The following table summarises the electron affinity, minimum direct gap and ionisation energy of 11 films that contain arsenic, each calculated with PBE as implemented in GPAW. We did not relax the structures again. They had already been relaxed with PBEsol.

```
crystal,crystal structure,film,electron affinity (eV),minimum direct gap (eV),ionisation energy (eV)
AlIn2As3(11-20),P3m1,4.2 Å,3.429,1.9,5.1
AlAs(110),zinc blende,14.1 Å,4.371,1.4,5.2
Al2SbAs(11-20),P3m1,8.4 Å,3.635,1.4,5.0
AlInAsP(010),Pm,14.3 Å,4.199,1.3,5.1
GaIn2AsP2(11-20),P3m1,8.2 Å,3.900,1.3,5.1
GaInAs2(100),Pmn2_1,8.3 Å,3.702,1.2,4.9
Al6SbAsP4(010),Cm,17.9 Å,4.384,1.1,5.0
InAs(110),zinc blende,6.5 Å,4.480,0.9,4.9
Al3SbAs2(11-20),P3m1,10.3 Å,4.482,0.8,5.0
Cd2AsCl(11-20),P3m1,8.8 Å,4.413,0.7,5.1
Al2GaAs2P(100),Imm2,5.9 Å,5.037,0.6,5.3
```

Looking down the table, one sees that the electron affinity mostly runs opposite to the minimum direct gap: crystals with a larger minimum direct gap usually have a smaller electron affinity. The trend does not hold for AlAs(110) and GaInAs2(100). Although AlAs(110) has the larger minimum direct gap of the two (1.4 eV against 1.2 eV), its electron affinity is larger than that of GaInAs2(100) (4.371 eV against 3.702 eV). The largest electron affinity in the table belongs to Al2GaAs2P(100), with 5.037 eV, and the smallest electron affinity to AlIn2As3(11-20), with 3.429 eV. Averaged over the 5 crystals that contain indium, the electron affinity is 3.942 eV. For the others, the mean is 4.387 eV.